# Crystals that contain germanium: density, volume per atom and density of states near the Fermi level

The density, volume per atom and density of states near the Fermi level shown below were not measured but calculated, with r2SCAN in VASP, for 9 crystals that contain germanium. One column needs no calculation at all: the mean atomic mass comes straight from the formula of each crystal.

```
crystal     structure  mean atomic mass (u)  density (g/cm³)  volume per atom (Å³)  DOS within 0.2 eV of the Fermi level (states/eV per atom)
Pd4GeSn         P-6m2                102.84            10.75                  15.9                                                      0.443
Ni3PtGe4       P4/mmm                 82.71            10.17                  13.5                                                      0.503
Ta2WSi4Ge        Pmm2                 91.34             9.78                  15.5                                                      0.449
Ta3Ge2PbC2       Cmm2                114.92             9.57                  19.9                                                      0.577
Hf2V2Si3Ge         Pm                 76.97             8.31                  15.4                                                      0.493
CaHgGeSb2       P-6m2                111.36             6.01                  30.8                                                      0.557
CdGeB4           Pmmm                 38.05             5.87                  10.8                                                      0.211
Ge5Sn3             Cm                 89.91             5.45                  27.4                                                      0.112
ScAlGeO          R-3m                 40.14             4.11                  16.2                                                      0.103
```

There is a clear trend between the volume per atom and the mean atomic mass. On the whole, the crystals with a larger volume per atom also show a higher mean atomic mass. The comparison of Ge5Sn3 with Pd4GeSn goes against the trend. Although Ge5Sn3 has the larger volume per atom of the two, 27.4 Å³ rather than 15.9 Å³, its mean atomic mass is lower: 89.91 u against 102.84 u. A second exception comes from ScAlGeO and Ni3PtGe4. Of the two, ScAlGeO has the larger volume per atom, 16.2 Å³ against 13.5 Å³, yet its mean atomic mass of 40.14 u is lower than the 82.71 u of Ni3PtGe4.